The table contains 12 crystals of space group Cmmm together with their minimum direct gaps, which were calculated with r2SCAN in GPAW. For the geometry, structures that had previously been relaxed with PBE were used. Unlike the other columns, the mean atomic mass did not come from the calculations, since it follows from the formula alone.

```
crystal	mean atomic mass (u)	minimum direct gap (eV)
TiSiO4	23.3	1.508
Si3GeO8	23.7	4.337
MgZnF4	27.6	5.587
Sc2AlInN4	36.0	1.367
SiTeO4	36.6	1.169
YSc2InN4	43.7	1.186
Ba3ZrTi2O9	49.5	2.557
YTaO4	55.6	3.170
TaInO4	60.0	2.918
Na2ScTe2F	60.9	0.934
Ba3ZrHf2O9	66.9	4.146
TaBiO4	75.7	2.181
```

Across the table, the mean atomic mass did not follow the minimum direct gap in any clear way.